Below are 7 films that contain scandium with their work function and density of states near the Fermi level, each calculated with WC using SIESTA 5.4.2. Before these calculations, each structure was relaxed with PBE.

```
crystal        crystal structure    film  work function (eV)  DOS within 0.2 eV of the Fermi level (states/eV per atom)
LaScSi(100)               I4/mmm   4.3 Å               1.797                                                        1.2
ScHf4N5(001)                I4/m   9.0 Å               1.890                                                        0.3
ScVC2(11-20)                R-3m   6.1 Å               3.197                                                        0.2
ScTaCo2(110)              P4/mmm  13.1 Å               3.451                                                        0.9
ScInCu2(110)             Heusler   4.5 Å               3.990                                                        0.7
ScAuGe(11-20)             P6_3mc   4.4 Å               4.220                                                        0.4
ScAu2(001)                I4/mmm  17.6 Å               4.485                                                        0.6
```

The highest density of states near the Fermi level belongs to LaScSi(100), the lowest to ScVC2(11-20). Density of states near the Fermi level and work function show no clear relation in this table.